Below are the elastic constant C44, Young's modulus, band gap and formation energy of 12 crystals of three elements. All values come from PBEsol calculations run in VASP.

| crystal | structure | C44 (GPa) | Young's modulus (GPa) | band gap (eV) | formation energy (eV/atom) |
|---|---|---|---|---|---|
| SrZnO2 | R-3m | 2.8 | 36.6 | 2.31 | −2.0484 |
| MgTiN2 | I-42d | 86.5 | 156.3 | 2.22 | −1.3383 |
| ScInN2 | I4_1/amd | 136.6 | 286.6 | 1.53 | −0.9185 |
| ZrSiS4 | I4_1/amd | 46.3 | 109.6 | 1.52 | −1.0704 |
| NaAgBr2 | P4/mmm | 8.7 | 32.8 | 0.81 | −1.0224 |
| RbCdBr3 | cubic perovskite | 9.4 | 32.9 | 0.70 | −1.3196 |
| Ag2PbS2 | P-3m1 | 25.5 | 58.9 | 0.16 | −0.2235 |
| In2NiS4 | spinel | 32.2 | 68.7 | 0.00 | −0.4315 |
| Ni2AsP | P-6m2 | 61.4 | 152.6 | 0.00 | −0.3908 |
| HfNb2C3 | P-3m1 | 242.6 | 514.7 | 0.00 | −0.7898 |
| TiInAg2 | Heusler | 78.0 | 75.6 | 0.00 | −0.0501 |
| Zn3TeSe2 | P-3m1 | 37.8 | 89.5 | 0.00 | −0.3204 |

Among these crystals, HfNb2C3 has the highest elastic constant C44 (242.6 GPa) and SrZnO2 the lowest (2.8 GPa). Looking across the table, elastic constant C44 and Young's modulus tend to rise together, although the trend is not strict. The trend does not hold for TiInAg2 and ZrSiS4. Although TiInAg2 has the higher elastic constant C44 (78.0 GPa against 46.3 GPa), its Young's modulus is lower: 75.6 GPa against 109.6 GPa.